Below you find the density and volume per atom of 16 crystals that contain silicon. None of these values were measured. They were calculated with PBE in SIESTA. The mean atomic mass was not computed by the program. It is simply worked out from the formula.

```json
[
  {"crystal": "Ir4Si3Ge (Pm)", "mean atomic mass (u)": 115.7, "density (g/cm³)": 12.904, "volume per atom (Å³)": 14.9},
  {"crystal": "Pd5PtSiGe2 (Pm)", "mean atomic mass (u)": 100.1, "density (g/cm³)": 10.814, "volume per atom (Å³)": 15.4},
  {"crystal": "ZrNiPt2Si4 (Pm)", "mean atomic mass (u)": 81.6, "density (g/cm³)": 8.602, "volume per atom (Å³)": 15.7},
  {"crystal": "MnAuSi (half-Heusler)", "mean atomic mass (u)": 93.3, "density (g/cm³)": 8.528, "volume per atom (Å³)": 18.2},
  {"crystal": "Nb3MoSi4 (Pm)", "mean atomic mass (u)": 60.9, "density (g/cm³)": 6.592, "volume per atom (Å³)": 15.3},
  {"crystal": "CoPtRuSi6 (I4mm)", "mean atomic mass (u)": 58.2, "density (g/cm³)": 6.481, "volume per atom (Å³)": 14.9},
  {"crystal": "Hf2Si2GeSnN8 (Pm)", "mean atomic mass (u)": 51.2, "density (g/cm³)": 5.972, "volume per atom (Å³)": 14.2},
  {"crystal": "La3ScSi4Ge4 (C222)", "mean atomic mass (u)": 72.0, "density (g/cm³)": 5.374, "volume per atom (Å³)": 22.3},
  {"crystal": "ZrHfTi6Si8 (Cmmm)", "mean atomic mass (u)": 48.8, "density (g/cm³)": 5.226, "volume per atom (Å³)": 15.5},
  {"crystal": "Ni3RuSi8 (R-3m)", "mean atomic mass (u)": 41.8, "density (g/cm³)": 4.981, "volume per atom (Å³)": 13.9},
  {"crystal": "Co3Ni2Si10 (C2/m)", "mean atomic mass (u)": 38.3, "density (g/cm³)": 4.870, "volume per atom (Å³)": 13.1},
  {"crystal": "Si5Ge4PbC2 (Cm)", "mean atomic mass (u)": 55.2, "density (g/cm³)": 4.713, "volume per atom (Å³)": 19.4},
  {"crystal": "Si2Sn3 (R3m)", "mean atomic mass (u)": 82.5, "density (g/cm³)": 4.564, "volume per atom (Å³)": 30.0},
  {"crystal": "ScSiGe (I-4m2)", "mean atomic mass (u)": 48.6, "density (g/cm³)": 4.242, "volume per atom (Å³)": 19.0},
  {"crystal": "Si7C5 (Cm)", "mean atomic mass (u)": 21.4, "density (g/cm³)": 2.757, "volume per atom (Å³)": 12.9},
  {"crystal": "Si2N2O (Cmc2_1)", "mean atomic mass (u)": 20.0, "density (g/cm³)": 2.751, "volume per atom (Å³)": 12.1}
]
```

There is a tendency in the table. Crystals with a higher mean atomic mass generally show a higher density. It holds for most crystals, but not necessarily for all. Be careful with this trend. For Si2Sn3, the mean atomic mass is 82.5 u and the density is 4.564 g/cm³. For Hf2Si2GeSnN8, the mean atomic mass is 51.2 u and the density is 5.972 g/cm³. Here the higher mean atomic mass comes with a density that is lower. The atoms of Si2Sn3 are heavier than those of Hf2Si2GeSnN8. Even so, Si2Sn3 is the less dense crystal. The reason is the room its atoms take up. The volume per atom is 30.0 Å³ for Si2Sn3 and 14.2 Å³ for Hf2Si2GeSnN8. Density is mean atomic mass divided by volume per atom, so the larger volume decides it. Take the 3 crystals that contain platinum. Their density averages 8.632 g/cm³. The other crystals average 5.652 g/cm³. Let us start with the density. Ir4Si3Ge has the highest density in the table, at 12.904 g/cm³. Si2N2O has the lowest, at 2.751 g/cm³.